## Calcium vacancies: calculated maximum shift of a host atom and outward shift of the neighbours

Using MACE, I obtained the maximum shift of a host atom and outward shift of the neighbours of 10 calcium vacancies at the MACE-MPA-0 level. These calculated values are listed in the table.

| crystal | crystal structure | defect | max. shift of a host atom (Å) | mean outward shift of neighbours (Å) |
|---|---|---|---|---|
| CaH2 | Pnma | Ca vacancy, cell of 23 atoms | 2.599 | 0.438 |
| Ca2Pd3Ge | R-3m | Ca vacancy, cell of 23 atoms | 0.670 | −0.052 |
| CaAu5 | F-43m | Ca vacancy, cell of 23 atoms | 0.492 | −0.031 |
| Ca2Si | Pnma | Ca vacancy (3-fold site), cell of 23 atoms | 0.272 | 0.142 |
| Ca3PCl3 | Pm-3m | Ca vacancy, cell of 27 atoms | 0.141 | 0.113 |
| CaSi2 | R-3m | Ca vacancy, −1.2% biaxial strain in the (0001) plane, cell of 47 atoms | 0.081 | −0.001 |
| CaHfAs2 | R-3m | Ca vacancy, −0.5% biaxial strain in the (0001) plane, cell of 27 atoms | 0.080 | −0.041 |
| CaGa2O4 | spinel | Ca vacancy, cell of 27 atoms | 0.062 | 0.038 |
| Ca3LaSi8 | P-4m2 | Ca vacancy (site 2 of 2), cell of 23 atoms | 0.061 | −0.019 |
| CaCo2As2 | I4/mmm | Ca vacancy, cell of 24 atoms | 0.044 | 0.000 |

Across this set, the maximum shift of a host atom does not follow the outward shift of the neighbours in any clear way. The calculated outward shift of the neighbours is smallest for the Ca vacancy in Ca2Pd3Ge, with −0.052 Å, and largest for the Ca vacancy in CaH2, with 0.438 Å.